Table of maximum shift of a host atom, outward shift of the neighbours and density of states near the Fermi level for carbon vacancies

The table lists the maximum shift of a host atom, outward shift of the neighbours and density of states near the Fermi level of 8 carbon vacancies, as calculated with PBEsol in the unnamed code.

```
crystal    crystal structure                                               defect  max. shift of a host atom (Å)  mean outward shift of neighbours (Å)  DOS within 0.4 eV of the Fermi level (states/eV per atom)
WSiC2                    R3m            C vacancy (3-fold site), cell of 27 atoms                          0.486                                 -0.19                                                       0.33
Zr2SnC              P6_3/mmc                          C vacancy, cell of 31 atoms                          0.070                                  0.07                                                       0.45
Si4Ge3C                P-43m                          C vacancy, cell of 63 atoms                          0.240                                 -0.24                                                       0.20
Si5Ge3C2                  Cm            C vacancy (site 1 of 2), cell of 29 atoms                          0.780                                 -0.08                                                       0.19
TaNbSi2C4               P3m1  C vacancy (next to 3 Si and 1 Ta), cell of 31 atoms                          0.311                                 -0.11                                                       0.44
Ti8C5                   R-3m            C vacancy (site 3 of 3), cell of 25 atoms                          0.068                                  0.06                                                       0.58
TiTaC                   Imma  C vacancy (next to 2 Ta and 4 Ti), cell of 23 atoms                          0.069                                  0.02                                                       0.69
Si2GeC                    Cm            C vacancy (site 2 of 3), cell of 35 atoms                          0.523                                 -0.09                                                       0.18
```

The maximum shift of a host atom ranges from 0.068 Å for the C vacancy in Ti8C5 to 0.780 Å for the C vacancy in Si5Ge3C2. A larger maximum shift of a host atom is in general accompanied by a lower density of states near the Fermi level.

An exception is formed by the C vacancy in WSiC2 and the C vacancy in Si4Ge3C: the C vacancy in WSiC2 has the larger maximum shift of a host atom (0.486 Å against 0.240 Å), yet its density of states near the Fermi level is higher (0.33 states/eV per atom against 0.20 states/eV per atom). For the 5 crystals that contain silicon, the mean maximum shift of a host atom amounts to 0.468 Å. For all others it is 0.069 Å.